**Band gap, ionisation energy and electron affinity of films that contain oxygen**

The table below lists the band gap, ionisation energy and electron affinity of 8 films that contain oxygen, calculated with vdW-DF in SIESTA 5.4.2. The structures themselves were relaxed with PBE, not with the method used for the values.

| crystal | crystal structure | film | band gap (eV) | ionisation energy (eV) | electron affinity (eV) |
|---|---|---|---|---|---|
| AlGaO3(100) | C2/m | 17.7 Å | 3.103 | 7.03 | 3.9 |
| V2Cd2O7(110) | C2/m | 11.1 Å | 2.640 | 7.23 | 4.6 |
| BiVO4(110) | I4_1/amd | 10.5 Å | 2.513 | 7.57 | 5.1 |
| TiO2(001) | rutile | 5.9 Å | 2.663 | 6.79 | 4.1 |
| Al2O3(0001) | R-3c | 6.6 Å | 5.059 | 7.17 | 2.1 |
| PbSbAsO6(11-20) | P312 | 5.2 Å | 2.717 | 6.69 | 4.0 |
| LiTaO3(11-20) | R3c | 5.2 Å | 3.828 | 6.38 | 2.6 |
| MgGeO3(001) | C2/c | 5.1 Å | 2.593 | 6.30 | 3.7 |

Where the electron affinity is larger, the band gap is usually smaller. One pair that goes against it is TiO2(001) (electron affinity 4.1 eV, band gap 2.663 eV) and MgGeO3(001) (electron affinity 3.7 eV, band gap 2.593 eV). TiO2(001) has the larger electron affinity, yet its band gap is larger. The band gap ranges from 2.513 eV for BiVO4(110) up to 5.059 eV for Al2O3(0001).